# Table of crystals of space group R3 that contain oxygen with their density, band gap and formation energy

Each row of the table belongs to one of 10 crystals of space group R3 that contain oxygen and shows its density, band gap and formation energy, as VASP calculates them with PBE.

| crystal | density (g/cm³) | band gap (eV) | formation energy (eV/atom) |
|---|---|---|---|
| Ni3TeO6 | 6.23 | 0.4 | -0.833 |
| SrSc2SnO6 | 4.89 | 3.1 | -2.825 |
| CoCuGe2O6 | 5.93 | 0.0 | -1.176 |
| InCuGeSnO6 | 6.42 | 0.0 | -1.324 |
| CaSc2SnO6 | 4.47 | 3.4 | -2.864 |
| LaRu2SbO6 | 7.47 | 0.0 | -1.526 |
| GaInO3 | 6.65 | 1.4 | -1.647 |
| ZrFe2PbO6 | 6.84 | 0.9 | -1.805 |
| MnIn2FeO6 | 6.36 | 0.0 | -1.448 |
| BaSc2SnO6 | 5.33 | 2.9 | -2.787 |

When one element moves down its group and the rest stays the same, the band gap decreases each time: CaSc2SnO6 3.4 eV, SrSc2SnO6 3.1 eV, BaSc2SnO6 2.9 eV. In most cases, a crystal with a larger band gap shows a lower formation energy. Ni3TeO6 runs against this tendency: its band gap is larger than that of LaRu2SbO6 (0.4 eV against 0.0 eV), yet its formation energy is higher (-0.833 eV/atom against -1.526 eV/atom). Splitting the table, we find a mean band gap of 3.1 eV for the 3 crystals that contain scandium and of 0.4 eV for all others.